### Maximum atomic spin moments of crystals of three elements: calculated values

The table lists the maximum atomic spin moments of 17 crystals of three elements, as calculated with WC in Quantum ESPRESSO. The structures used here had been relaxed beforehand with PBE. Unlike the other columns, the mean atomic mass follows directly from the formula.

```
crystal,max. spin moment of an atom (μB),mean atomic mass (u)
V6CoCu (P-6m2),0.6,53.52
VAlBi (P3_112),0.7,95.63
VWN2 (P4/mmm),1.0,65.70
La2NiO4 (I4/mmm),1.2,57.22
NbVO4 (P-4m2),1.4,34.64
Co2NiCu3 (P4/mmm),1.8,61.20
CoNi2Pt (P4mm),1.9,92.85
BeCo2O3 (Imm2),2.0,29.15
Nb2CrN3 (Immm),2.2,46.64
CrInO3 (R3c),2.4,42.96
MnCoO3 (R-3),2.5,32.37
MnFe2Pt (P3m1),2.6,90.43
TiFeO3 (R3c),3.4,30.34
FeAsO3 (R3m),3.7,35.75
MnNiSb (I-4m2),3.7,78.46
ScFeO3 (R3c),3.7,29.76
MnCuSb (I-4m2),3.9,80.08
```

The mean atomic mass does not follow the maximum atomic spin moment in any clear way here. A mean maximum atomic spin moment of 0.9 μB is found for the 4 crystals that contain vanadium, compared with 2.7 μB for the rest. For MnCuSb a maximum atomic spin moment of 3.9 μB was obtained, the largest in the set, and for V6CoCu one of 0.6 μB, the smallest.